We calculated the lattice parameter a, density and formation energy for 13 crystals of the Cu3Au type and collected the results in the table below. The method was PET-MAD-S 1.6, and the program was UPET 0.3.1.

```
crystal,a (Å),density (g/cm³),formation energy (eV/atom)
AlPt3,3.8974,17.17,-0.73
ScIr3,3.9249,17.07,-0.67
LaBi3,4.9865,10.26,-0.59
Ca3Pb,5.0449,4.23,-0.47
ZrZn3,4.0324,7.28,-0.32
Ti3Sn,4.1582,6.06,-0.32
Nb3Si,4.0674,7.57,-0.29
ZrCd3,4.3834,8.45,-0.14
Ac3La,5.5477,7.97,-0.01
Th3Y,5.0286,10.25,0.00
HgPt3,4.0397,19.79,0.02
CuIr3,3.8074,19.26,0.23
AlPb3,4.8630,9.36,0.23
```

The density alone did not fix the formation energy. For example, LaBi3 (10.26 g/cm³) and Th3Y (10.25 g/cm³) were very close in density, but their formation energy values, -0.59 eV/atom and 0.00 eV/atom, were clearly apart. Sorting the crystals by density did not put the formation energy in any clear order.